**Results for films with (001) faces that contain iron: maximum atomic spin moment and density of states near the Fermi level**

Calculated values of maximum atomic spin moment and density of states near the Fermi level are reported here for 12 films with (001) faces that contain iron. All calculations used WC as implemented in FLEUR MaX-R8.1. Relaxation of the structures had been done separately with PBEsol.

```
crystal         crystal structure                     film  max. spin moment of an atom (μB)  DOS within 0.2 eV of the Fermi level (states/eV per atom)
Al3Fe2(001)                I4/mmm                   21.4 Å                             0.000                                                        0.9
AlFe4Si2(001)                   –  10 Å, Si at the surface                             2.061                                                        0.6
AlGa2Fe4(001)                   –  10 Å, Ga at the surface                             2.143                                                        0.7
MnFe2(001)                   Fmmm                   11.9 Å                             2.176                                                        1.2
FeCo4Ru(001)                    –   8 Å, Ru at the surface                             2.203                                                        1.2
Fe(001)                       fcc                    7.3 Å                             2.351                                                        1.4
FeCo2(001)                      –   8 Å, Fe at the surface                             2.692                                                        1.0
MnFe2Ni3(001)                P2/m                    6.1 Å                             2.807                                                        1.2
Fe4Co(001)                 I4/mmm                    7.0 Å                             2.862                                                        1.2
Fe2Co4Rh3(001)                  –  12 Å, Fe at the surface                             2.878                                                        1.6
MgFe2O3(001)                    –  13 Å, Fe at the surface                             3.492                                                        0.5
MgFeNiO3(001)                   –  13 Å, Ni at the surface                             3.577                                                        0.5
```

AlGa2Fe4(001) and MnFe2(001) are nearly matched in maximum atomic spin moment, at 2.143 μB and 2.176 μB. Their density of states near the Fermi level values, 0.7 states/eV per atom and 1.2 states/eV per atom, are not. Maximum atomic spin moment and density of states near the Fermi level show no consistent connection in these data. The 4 crystals that contain cobalt have a mean density of states near the Fermi level of 1.2 states/eV per atom. For the others the mean is 0.9 states/eV per atom.